# Table of calculated formation energy and mean nearest-neighbour distance: crystals of space group R3m that contain carbon

The following table gives the formation energy and mean nearest-neighbour distance of 8 crystals of space group R3m that contain carbon, as calculated in UPET with PET-OMat-S. The mean atomic mass is taken from the formula of each crystal and was not calculated.

| crystal | formation energy (eV/atom) | mean atomic mass (u) | mean nearest-neighbour distance (Å) |
|---|---|---|---|
| SiC4 | 0.3485 | 15.2 | 1.6184 |
| V2GaC | -0.5218 | 45.9 | 2.1925 |
| VAuGeC | 0.8665 | 83.1 | 2.0768 |
| Ti2NbMoC4 | -0.5764 | 41.6 | 2.1860 |
| Si2Ge5C3 | 0.4694 | 45.5 | 2.0713 |
| Ti2AlC | -0.7161 | 33.7 | 2.3024 |
| TaVMoC2 | -0.4324 | 70.4 | 2.1155 |
| Nb3VWC5 | -0.3415 | 57.4 | 2.1862 |

The formation energy and the mean nearest-neighbour distance mostly move in opposite directions. A crystal with a higher formation energy usually has a smaller mean nearest-neighbour distance. Compare VAuGeC and SiC4: the formation energy is higher for VAuGeC (0.8665 eV/atom as opposed to 0.3485 eV/atom), yet the mean nearest-neighbour distance of VAuGeC is larger, at 2.0768 Å against 1.6184 Å. The mean nearest-neighbour distance ranges from 1.6184 Å for SiC4 to 2.3024 Å for Ti2AlC.

It should be kept in mind that some of these crystals exist only on paper. Calculations like these cannot show whether they can be made.